For 19 crystals that contain tin I calculated the band gaps with HSE06@PBE, using GPAW 26.7.0, and collected the results in the table below. The crystal structures were relaxed beforehand with PBEsol, not with the method used for these values. Only the mean atomic mass is not a result of the calculations, since it is just the formula weight divided by the number of atoms.

```
crystal	mean atomic mass (u)	band gap (eV)
Tl2SnPbI6 (P4/mmm)	150	0.866
CdHgSnSe2S2 (C2)	93	1.638
Zr2HfSnSe8 (I-4)	93	1.226
SiSn (R-3m)	73	0.883
MgCdSn2P4 (I-4)	62	1.633
Si5Sn3 (P-4m2)	62	0.671
Cd2SnO4 (Imma)	58	1.777
CsKSnCl6 (P4/nmm)	56	3.853
Mg3Sn3SeS5 (P3m1)	56	0.382
HfSn3O8 (P2)	55	4.032
SiSn3C4 (P-43m)	54	2.402
ZnSnO2 (Pm)	54	1.477
Hf2SiSnO8 (P-1)	53	4.848
SnTeO4 (Pnma)	52	2.654
HfZn4SnO8 (F-43m)	49	2.890
Zr3SnO8 (R-3)	43	5.362
Si2SnPbO8 (Imm2)	43	3.032
HfSi2SnO8 (I-4)	40	4.861
SnC2O6 (C2)	27	4.628
```

In this set, Zr3SnO8 has the largest band gap, 5.362 eV, and Mg3Sn3SeS5 the smallest, 0.382 eV. On the whole, mean atomic mass and band gap move in opposite directions here. Where the mean atomic mass is higher, the band gap is usually smaller.

For CdHgSnSe2S2 and Mg3Sn3SeS5, the mean atomic mass is 93 u and 56 u, and the band gap is 1.638 eV and 0.382 eV. Here the crystal with the higher mean atomic mass has the larger band gap, against the tendency. Likewise, HfSn3O8 does not follow the pattern when compared with SnTeO4. Its mean atomic mass is higher, at 55 u against 52 u, while its band gap, at 4.032 eV, is larger than that of SnTeO4, which is 2.654 eV. Although Mg3Sn3SeS5 and HfSn3O8 nearly match in mean atomic mass (56 u, 55 u), their band gap values of 0.382 eV and 4.032 eV are clearly apart. Averaged over the 10 crystals that contain oxygen, the band gap comes to 3.556 eV, compared with 1.506 eV for the remaining ones.